Calculated values of maximum zone-centre phonon frequency without LO shift and minimum optical phonon frequency for crystals that contain carbon

For 16 crystals that contain carbon, the following table gives the maximum zone-centre phonon frequency without LO shift and minimum optical phonon frequency. These values come from calculations with PET-OMat-S, carried out in UPET.

\begin{tabular}{lrrr}
\hline
crystal & structure & max. phonon at Γ, no LO shift (cm⁻¹) & min. optical phonon at Γ (cm⁻¹) \\
\hline
SiPbC2 & P3m1 & 766.8 & 137 \\
Si3GeSn2C4 & P3m1 & 792.4 & 72 \\
Hf4AlInC2 & P-6m2 & 596.1 & 46 \\
HfNb5Ge3C3 & P3m1 & 650.9 & -66 \\
Si3Sn3C2 & P3m1 & 799.3 & -29 \\
NbCrC & P2/m & 719.2 & 169 \\
Nb2Cr2SiC3 & P3m1 & 655.8 & 64 \\
VSnBC & P3m1 & 799.9 & 66 \\
Hf3Nb3CN5 & P3m1 & 617.2 & 68 \\
SiSnC2 & R3m & 783.2 & 176 \\
Ti6CN5 & C2/m & 671.9 & 183 \\
Hf2NbCN2 & Imm2 & 623.5 & 117 \\
Ta5C6 & P6\_3/mcm & 732.4 & 90 \\
ZrTiC2 & P-3m1 & 680.0 & 106 \\
NbVC & P3m1 & 614.5 & 184 \\
Y3InC & Pm-3m & 316.9 & 96 \\
\hline
\end{tabular}

The minimum optical phonon frequency ranges from −66 cm⁻¹ for HfNb5Ge3C3 up to 184 cm⁻¹ for NbVC, so these two crystals mark the lowest and the highest minimum optical phonon frequency in the table. No clear trend emerges when the maximum zone-centre phonon frequency without LO shift is set against the minimum optical phonon frequency for the crystals listed here. Any mode listed here with a negative frequency is in fact imaginary, and so the structure, in the form tabulated, is not a stable one. Calculations of this kind do not show whether all of these crystals can actually be made, and some of them exist only on paper.